**The volume per atom, formation energy and density of crystals that contain tantalum**

Below are calculated values for 13 crystals that contain tantalum. The table gives the volume per atom, formation energy and density, computed with PBE+D3(BJ) in GPAW 26.7.0.

| crystal | volume per atom (Å³) | formation energy (eV/atom) | density (g/cm³) |
|---|---|---|---|
| ScTaCl8 (P2) | 25.968 | -1.736 | 3.26 |
| ZrHfTaS6 (Cm) | 20.441 | -1.495 | 5.80 |
| TiTaS4 (P-6m2) | 18.563 | -1.230 | 5.32 |
| Ta2W2SeS7 (P3m1) | 18.399 | -1.011 | 7.77 |
| TaW3S8 (P-6m2) | 17.719 | -1.008 | 7.72 |
| TaReW2S8 (P-6m2) | 17.669 | -0.870 | 7.76 |
| TaInSe2S2 (Pm) | 23.313 | -0.671 | 6.15 |
| Ta2AsPS6 (Cm) | 19.791 | -0.546 | 5.54 |
| TaBiS4 (P-6m2) | 21.240 | -0.497 | 6.75 |
| TaMoP2Cl2 (P-6m2) | 17.284 | -0.458 | 6.56 |
| TaNb3Te8 (P2/m) | 25.398 | -0.398 | 8.07 |
| TaMoI2N2 (P-6m2) | 16.955 | 0.091 | 9.12 |
| TaPC2 (P6_3mc) | 11.595 | 0.347 | 8.45 |

The highest density belongs to TaMoI2N2, at 9.12 g/cm³. The lowest belongs to ScTaCl8, at 3.26 g/cm³. In general, a higher formation energy goes with a higher density. Compare Ta2AsPS6 with Ta2W2SeS7. The formation energy is -0.546 eV/atom for Ta2AsPS6 and -1.011 eV/atom for Ta2W2SeS7. The density is 5.54 g/cm³ for Ta2AsPS6 and 7.77 g/cm³ for Ta2W2SeS7, so it is lower for the crystal with the higher formation energy.

These calculations do not show whether all of these crystals can be made. Some exist only on paper.